# Crystals of space group Cmmm: Young's modulus, Grüneisen parameter, bulk modulus and entropy at 298 K

All entries are calculated values: the Young's modulus, Grüneisen parameter, bulk modulus and entropy at 298 K of 10 crystals of space group Cmmm, computed with PBEsol using Quantum ESPRESSO.

```
crystal    Young's modulus (GPa)  Grüneisen parameter at 300 K  bulk modulus (GPa)  entropy at 298 K (J/(K·mol of atoms))
WMo                        367.1                           1.7                 304                                   30.6
Si3GeO8                    458.2                           1.2                 277                                    9.6
Si3SnO8                    399.9                           1.3                 261                                   11.2
TaMo                       230.7                           1.7                 245                                   32.3
VMo                        224.8                           1.6                 242                                   26.3
Si2SnPbO8                  277.3                           1.2                 224                                   15.8
Al4RuOs                    333.7                           1.7                 188                                   22.5
TaAl                       183.8                           1.6                 167                                   29.1
NbAl                       192.4                           1.6                 155                                   26.2
VAl                        212.2                           1.6                 154                                   22.7
```

The Young's modulus ranges from 183.8 GPa for TaAl to 458.2 GPa for Si3GeO8. Bulk modulus and Young's modulus are positively correlated in this set: crystals whose bulk modulus is higher mostly have a higher Young's modulus. The trend does not hold for TaMo and Al4RuOs. Although the bulk modulus of TaMo, 245 GPa, is higher than that of Al4RuOs, 188 GPa, the Young's modulus of TaMo (230.7 GPa) is lower than that of Al4RuOs (333.7 GPa). The 3 crystals that contain oxygen have a mean Young's modulus of 378.5 GPa, compared with 249.2 GPa for the others.